**Crystals that contain germanium, with band gaps**

Given below are band gaps of 12 crystals that contain germanium, as calculated with B3LYP using PySCF 2.15.1. The crystal structures had been relaxed with a different method, PBEsol, before these calculations. The mean atomic mass is not a calculated result. It follows from the formula.

```
crystal      structure  mean atomic mass (u)  band gap (eV)
Si5Ge3           P-43m                    45          1.746
Si3Ge             P3m1                    39          1.683
GeSn2Te3         P-3m1                   115          0.771
GeC           wurtzite                    42          4.053
RuGe          P6_3/mmc                    87          0.000
ZnCu2GeS4        I-42m                    49          1.771
SiGe3             P3m1                    61          1.250
GeTe               R3m                   100          1.127
SiGe          wurtzite                    50          1.680
GeSnTeS            R3m                    88          0.925
SiGe       zinc blende                    50          1.765
Si5Ge3            Pmm2                    45          1.578
```

A tendency is seen: as the mean atomic mass rises, the band gap mostly falls. Against this trend, the band gap of ZnCu2GeS4 (1.771 eV) is larger than that of Si3Ge (1.683 eV), even though the mean atomic mass of ZnCu2GeS4 (49 u) is higher than that of Si3Ge (39 u). One more exception concerns SiGe (zinc blende) and Si5Ge3 (Pmm2). The mean atomic mass is higher for SiGe (zinc blende) (50 u) than for Si5Ge3 (Pmm2) (45 u), while the band gap of SiGe (zinc blende) (1.765 eV) is larger than that of Si5Ge3 (Pmm2) (1.578 eV).